The table below gives the effective electron mass, band gap, effective hole mass and volume per atom of 15 crystals of three elements. All values were calculated with LDA in VASP.

```
crystal           structure  electron mass (mₑ)  band gap (eV)  hole mass (mₑ)  volume per atom (Å³)
Si7SnC8                P3m1               0.410            0.6           0.625                  10.9
Ba3Sn2As4            P2_1/c               0.541            0.6           1.056                  31.5
WMoS4                 P-6m2               0.515            0.8           0.685                  17.1
Ga4InN5                 R3m               0.130            0.8           0.453                  11.9
SrAu2S4              I4_1/a               0.973            0.8           1.605                  21.4
Ag3AuS2                 R32               0.403            0.9           0.751                  21.8
Zn4CdTe5              I-4m2               0.078            1.1           0.174                  28.2
ZnCd3S4                P3m1               0.125            1.1           0.333                  22.7
MgSiP2                I-42d               0.343            1.1           0.340                  20.4
Ga5AsP4                 R3m               0.311            1.2           0.197                  20.1
HfCdN2                 P3m1               0.238            1.3           0.379                  13.1
ScAlO3     cubic perovskite               0.574            1.4           0.625                   9.2
MgZn4S5                 R3m               0.180            2.2           0.430                  19.3
Sr3Mo2O9               R-3c               3.164            2.7           2.686                  12.5
GaNO4                P3_121               0.526            4.0           2.519                   9.6
```

On the whole, a larger effective hole mass goes together with a larger effective electron mass in this table. The tendency does not hold for Ga4InN5 and MgSiP2. With 0.453 mₑ against 0.340 mₑ, Ga4InN5 has the larger effective hole mass, but with 0.130 mₑ against 0.343 mₑ, its effective electron mass is smaller. Of the crystals in the table, Sr3Mo2O9 has the largest effective hole mass (2.686 mₑ) and Zn4CdTe5 the smallest (0.174 mₑ). Averaged over the 3 crystals that contain oxygen, the effective hole mass is 1.943 mₑ. The remaining crystals give a mean of 0.586 mₑ.